For 12 crystals of three elements, the table gives the band gap, density and volume per atom as calculated with RPBE+D3 in VASP. Mean atomic masses come from the formulas, not from the calculations.

```
crystal                    band gap (eV)  density (g/cm³)  volume per atom (Å³)  mean atomic mass (u)
In2SbP (P3m1)                       0.00              5.1                  31.0                    96
AlInP2 (Pmn2_1)                     1.55              3.7                  23.2                    51
KBH4 (F-43m)                        6.47              1.1                  13.1                     9
ZnSnN2 (P-6m2)                      0.00              5.8                  15.1                    53
Bi2Te2Se (P2/m)                     0.49              7.4                  33.6                   150
Al2TeSe (R3m)                       1.16              3.8                  28.6                    65
InAlN2 (Pmn2_1)                     1.01              5.4                  13.0                    42
SrSnO3 (cubic perovskite)           0.87              6.0                  14.1                    51
AlGaO3 (R3)                         3.71              4.9                   9.8                    29
Mg3ZnO4 (Cmmm)                      3.24              4.3                   9.7                    25
Al2CdTe4 (I-4)                      1.79              4.9                  32.8                    97
Si2GeC (R3m)                        0.00              3.8                  15.4                    35
```

Where the volume per atom is larger, the mean atomic mass is usually higher too. Not all crystals follow this. KBH4 has a larger volume per atom than AlGaO3 (13.1 Å³ against 9.8 Å³) but a lower mean atomic mass (9 u against 29 u). The largest volume per atom belongs to Bi2Te2Se at 33.6 Å³, the smallest volume per atom to Mg3ZnO4 at 9.7 Å³.